Calculated band gap and formation energy of crystals that contain arsenic

For 10 crystals that contain arsenic, the table gives the band gap and formation energy as optPBE-vdW calculations in VASP 6.6.1 yield them.

```json
[
  {"crystal": "CsCd4AsN2 (P4/mmm)", "band gap (eV)": 0.0, "formation energy (eV/atom)": 0.27},
  {"crystal": "CsZn4AsN2 (P4/mmm)", "band gap (eV)": 0.0, "formation energy (eV/atom)": 0.03},
  {"crystal": "Zn2SiSnAs4 (I-4)", "band gap (eV)": 0.2, "formation energy (eV/atom)": -0.18},
  {"crystal": "In3AgAs2Te2 (P-4m2)", "band gap (eV)": 0.0, "formation energy (eV/atom)": -0.23},
  {"crystal": "Al2BAs3 (Imm2)", "band gap (eV)": 0.9, "formation energy (eV/atom)": -0.25},
  {"crystal": "Ga3AgAs2Te2 (P-4m2)", "band gap (eV)": 0.0, "formation energy (eV/atom)": -0.27},
  {"crystal": "Ga3SbAsP (Cm)", "band gap (eV)": 0.0, "formation energy (eV/atom)": -0.28},
  {"crystal": "Al3SbAsP (Cm)", "band gap (eV)": 1.1, "formation energy (eV/atom)": -0.47},
  {"crystal": "Sc3AgAs2Te2 (P-4m2)", "band gap (eV)": 0.9, "formation energy (eV/atom)": -0.80},
  {"crystal": "Cs4Ca4SbAs2P (I4mm)", "band gap (eV)": 1.6, "formation energy (eV/atom)": -0.93}
]
```

Cs4Ca4SbAs2P has the lowest formation energy of the set and CsCd4AsN2 the highest, with −0.93 eV/atom and 0.27 eV/atom. On the whole, the band gap falls as the formation energy rises: where the formation energy is higher, the band gap is mostly smaller. Zn2SiSnAs4 and Ga3AgAs2Te2 run against this trend: Zn2SiSnAs4 has the higher formation energy (−0.18 eV/atom against −0.27 eV/atom), yet its band gap is larger, 0.2 eV against 0.0 eV.